# Maximum atomic spin moment and formation energy of crystals that contain nickel

The table below lists the maximum atomic spin moment and formation energy of 10 crystals that contain nickel, which we calculate with PBE in VASP.

```
crystal,structure,max. spin moment of an atom (μB),formation energy (eV/atom)
LaNi6Si4,P-6m2,0.00,-0.636
Hf3Ni2Ge3,Cmcm,0.00,-0.701
FeNiTeSe,P3m1,2.36,-0.058
La2Ni2Rh3B4,Fmmm,0.00,-0.545
MnNiAs,Pnma,3.30,-0.243
Nb5Ni4As4,I4/m,0.00,-0.529
MnCoNi6,Pmm2,3.23,-0.038
Li2Ni12As7,P-6,0.00,-0.360
V6Ni16Si7,Fm-3m,0.88,-0.468
CoNi9Pt2,Cmmm,1.87,-0.042
```

In most cases, a larger maximum atomic spin moment goes together with a higher formation energy. One departure is seen for MnNiAs, whose maximum atomic spin moment of 3.30 μB is larger than the 1.87 μB of CoNi9Pt2, while its formation energy of −0.243 eV/atom is lower than the −0.042 eV/atom of CoNi9Pt2.